Point defects in crystals that contain sulfur compared by change in volume per atom and distance to the site's neighbours

We ran PET-OMat-S+D3(BJ) calculations in UPET 0.3.1 for 9 point defects in crystals that contain sulfur, and the table gives their change in volume per atom and distance to the site's neighbours.

| crystal | crystal structure | defect | change in volume (%) | mean distance to neighbours (Å) |
|---|---|---|---|---|
| HfTiS4 | P-3m1 | 25% Sb | 1.336 | 2.566 |
| WMo3S8 | Pmm2 | Cr-doped, cell of 24 atoms | -1.457 | 2.318 |
| CuInS2 | I-42d | Co-doped, cell of 32 atoms | 0.065 | 2.258 |
| FePS | P2_1/c | Ru-doped, cell of 36 atoms | 1.388 | 2.300 |
| MgIn2S4 | I4_1/amd | Si-doped, cell of 28 atoms | -2.963 | 2.374 |
| Ga2In6Se5S3 | Pm | 10% Br | 1.008 | 2.745 |
| SrS3 | Aea2 | 25% Lu | -6.113 | 2.910 |
| GaS | R-3m | 12.5% C | -3.757 | 1.964 |
| ZnHgSeS | P3m1 | I-doped, cell of 36 atoms | 1.877 | 2.852 |

For these crystals, the distance to the site's neighbours and the change in volume per atom show no evident connection. The largest change in volume per atom in the table belongs to I-doped ZnHgSeS, at 1.877 %. At the other end is SrS3 with 25% Lu, with -6.113 %.